# Computed mean nearest-neighbour distance and formation energy of crystals of space group I-4

I ran MACE-MPA-0+D3(BJ) calculations in MACE 0.3.16 for 8 crystals of space group I-4, and the table gives the mean nearest-neighbour distance and formation energy that came out of them. The column for mean atomic mass needs no calculation. It follows from the formula of each crystal.

```
crystal     mean atomic mass (u)  mean nearest-neighbour distance (Å)  formation energy (eV/atom)
Mg2SiGeN4                     26                                 1.85                       −1.04
Ca2SiGeN4                     30                                 1.94                       −1.14
Sr2SiGeN4                     41                                 1.98                       −1.05
Ba2SiGeN4                     54                                 2.03                       −0.93
BaSrZrTiO6                    46                                 2.15                       −3.40
In4As2PN                      82                                 2.35                       −0.10
LiIn2CuSe4                    77                                 2.47                       −0.65
In2CdSe4                      94                                 2.63                       −0.57
```

On the whole, the mean atomic mass is higher where the formation energy is higher, though not in every case. The tendency does not hold for Mg2SiGeN4 and BaSrZrTiO6. The formation energy of Mg2SiGeN4 is −1.04 eV/atom and that of BaSrZrTiO6 is −3.40 eV/atom, but the mean atomic mass of Mg2SiGeN4, 26 u, is lower than the 46 u of BaSrZrTiO6. I find the highest formation energy for In4As2PN, −0.10 eV/atom, and the lowest for BaSrZrTiO6, −3.40 eV/atom. If I take the 3 crystals that contain indium, their formation energies average −0.44 eV/atom. For the rest of the table the average is −1.51 eV/atom.